# Calculated degree of spin polarisation near the Fermi level, volume per atom and maximum zone-centre phonon frequency without LO shift of crystals that contain vanadium

For 10 crystals that contain vanadium, the degree of spin polarisation near the Fermi level, volume per atom and maximum zone-centre phonon frequency without LO shift given here were obtained from r2SCAN calculations carried out with VASP 6.6.1.

| crystal | degree of spin polarisation (%) | volume per atom (Å³) | max. phonon at Γ, no LO shift (cm⁻¹) |
|---|---|---|---|
| VO (rock salt) | 64.43 | 9.1 | 312.1 |
| Sr2VO4 (I4/mmm) | 96.83 | 13.1 | 574.1 |
| VPb2O4 (I4/mmm) | 99.80 | 13.6 | 535.8 |
| VPt (CsCl type) | 48.28 | 15.1 | 163.6 |
| TiVO3 (cubic perovskite) | 99.99 | 11.1 | 658.2 |
| VNiSi (half-Heusler) | 96.13 | 13.5 | 331.4 |
| VO2 (rutile) | 100.00 | 9.8 | 642.8 |
| VRh (CsCl type) | 78.26 | 14.0 | 184.1 |
| VC (WC type) | 8.69 | 9.3 | 512.4 |
| VO2 (P4_2/mnm) | 100.00 | 9.6 | 642.4 |

Sr2VO4 and VNiSi nearly match in degree of spin polarisation near the Fermi level, at 96.83 % and 96.13 %, but not in maximum zone-centre phonon frequency without LO shift, where they give 574.1 cm⁻¹ and 331.4 cm⁻¹. There is a general tendency for the maximum zone-centre phonon frequency without LO shift to be higher in crystals whose degree of spin polarisation near the Fermi level is higher. The tendency does not hold for every pair. VRh has the higher degree of spin polarisation near the Fermi level (78.26 % against 8.69 % for VC), yet its maximum zone-centre phonon frequency without LO shift of 184.1 cm⁻¹ is lower than that of VC, at 512.4 cm⁻¹. For the 6 crystals that contain oxygen, the mean degree of spin polarisation near the Fermi level comes to 93.51 %, and for the others to 57.84 %.